# Calculated mean nearest-neighbour distance and density for crystals of space group C2/m

This table collects calculated mean nearest-neighbour distance and density for 10 crystals of space group C2/m. The method throughout is LDA, and the program is VASP. The mean atomic mass is not a result of the calculations. It follows directly from the chemical formula.

| crystal | mean atomic mass (u) | mean nearest-neighbour distance (Å) | density (g/cm³) |
|---|---|---|---|
| YScN2 | 40.47 | 2.27 | 5.4 |
| ZrHf3S8 | 73.60 | 2.48 | 5.8 |
| TiTa2Al9 | 54.38 | 2.67 | 5.9 |
| InTe | 121.21 | 2.83 | 6.8 |
| HfTi5N6 | 41.82 | 2.08 | 7.3 |
| TaCr5N6 | 43.75 | 1.99 | 8.8 |
| TaMo5N6 | 62.06 | 2.15 | 10.5 |
| CoNi2Ru | 69.35 | 2.46 | 10.7 |
| NiRu | 79.88 | 2.50 | 11.4 |
| Hf4ZnPt | 162.40 | 2.82 | 14.7 |

The mean nearest-neighbour distance ranges from 1.99 Å for TaCr5N6 to 2.83 Å for InTe. The mean nearest-neighbour distance and the mean atomic mass tend to go together here. Where the mean nearest-neighbour distance is larger, the mean atomic mass is mostly higher as well. YScN2 and TaCr5N6 show an exception. The mean nearest-neighbour distance is larger for YScN2 (2.27 Å, against 1.99 Å for TaCr5N6), yet the mean atomic mass of YScN2 is lower: 40.47 u against 43.75 u. Another case that does not follow the tendency involves TiTa2Al9 and ZrHf3S8. With 2.67 Å, the mean nearest-neighbour distance of TiTa2Al9 is larger than the 2.48 Å of ZrHf3S8, while the mean atomic mass of TiTa2Al9 is lower, 54.38 u against 73.60 u. Calculated volumes at the LDA level are usually slightly below measured values, and the densities therefore slightly above.